**Calculated minimum direct gaps for crystals of three elements**

We calculated the minimum direct gaps of 14 crystals of three elements with TASK, using GPAW, and collected the results in the table below. The geometries were taken from an earlier relaxation with PBEsol. Unlike the other columns, the mean atomic mass was derived from the formula rather than calculated.

<table>
<tr><th>crystal</th><th>structure</th><th>mean atomic mass (u)</th><th>minimum direct gap (eV)</th></tr>
<tr><td>In2SbAs</td><td>P-4m2</td><td>106.58</td><td>0.3</td></tr>
<tr><td>Cd4TeSe3</td><td>P-43m</td><td>101.77</td><td>1.9</td></tr>
<tr><td>Mg3Cd3Sb4</td><td>P-42m</td><td>89.72</td><td>0.3</td></tr>
<tr><td>ZrNiSn</td><td>half-Heusler</td><td>89.54</td><td>1.4</td></tr>
<tr><td>RbMnSb</td><td>P4/nmm</td><td>87.39</td><td>2.0</td></tr>
<tr><td>MgZnTe2</td><td>R3m</td><td>86.22</td><td>2.7</td></tr>
<tr><td>CaCd2As2</td><td>P-3m1</td><td>82.95</td><td>1.5</td></tr>
<tr><td>Cs2PtCl6</td><td>Fm-3m</td><td>74.84</td><td>2.6</td></tr>
<tr><td>KZnAs</td><td>P6_3/mmc</td><td>59.80</td><td>1.7</td></tr>
<tr><td>Ga2InN3</td><td>I-4m2</td><td>49.38</td><td>1.6</td></tr>
<tr><td>LiZnAs</td><td>half-Heusler</td><td>49.08</td><td>2.0</td></tr>
<tr><td>CsMgF3</td><td>cubic perovskite</td><td>42.84</td><td>10.8</td></tr>
<tr><td>CaBe2As2</td><td>P-3m1</td><td>41.59</td><td>2.5</td></tr>
<tr><td>LiZnP</td><td>half-Heusler</td><td>34.43</td><td>3.1</td></tr>
</table>

The 3 crystals that contain magnesium had a mean minimum direct gap of 4.6 eV, compared with 1.9 eV for the others. Crystals with a higher mean atomic mass mostly showed a smaller minimum direct gap. The comparison of MgZnTe2 with Ga2InN3 ran counter to this: a mean atomic mass of 86.22 u against 49.38 u came with a minimum direct gap of 2.7 eV against 1.6 eV, so the minimum direct gap of MgZnTe2 was larger.